Calculated net spin moments per atom for crystals that contain iridium

For 6 crystals that contain iridium, I give the net spin moments per atom below. These are calculated values, obtained with MS2 as implemented in VASP. All calculations start from structures relaxed with PBE. The mean atomic mass is not a calculated result. It follows directly from the formula.

```
crystal            net moment per atom (μB)  mean atomic mass (u)
Na4IrRuO6 (C2)                        0.252                 40.10
Na2IrO3 (C2/m)                        0.169                 47.70
CoIrSiGe (Pmm2)                       0.191                 87.97
Mn2FeIr (Heusler)                     1.764                 89.49
NiIr (Fd-3m)                          0.517                125.46
MnIr3N (Pm-3m)                        0.955                129.12
```

The largest net spin moment per atom in the table belongs to Mn2FeIr, at 1.764 μB, and the smallest to Na2IrO3, at 0.169 μB. On the whole, the mean atomic mass follows the net spin moment per atom: a larger net spin moment per atom mostly comes with a higher mean atomic mass. I note an exception in Na4IrRuO6 and Na2IrO3. The net spin moment per atom is 0.252 μB for Na4IrRuO6 and 0.169 μB for Na2IrO3, and the mean atomic mass is 40.10 u and 47.70 u, so the mean atomic mass of Na4IrRuO6 is lower.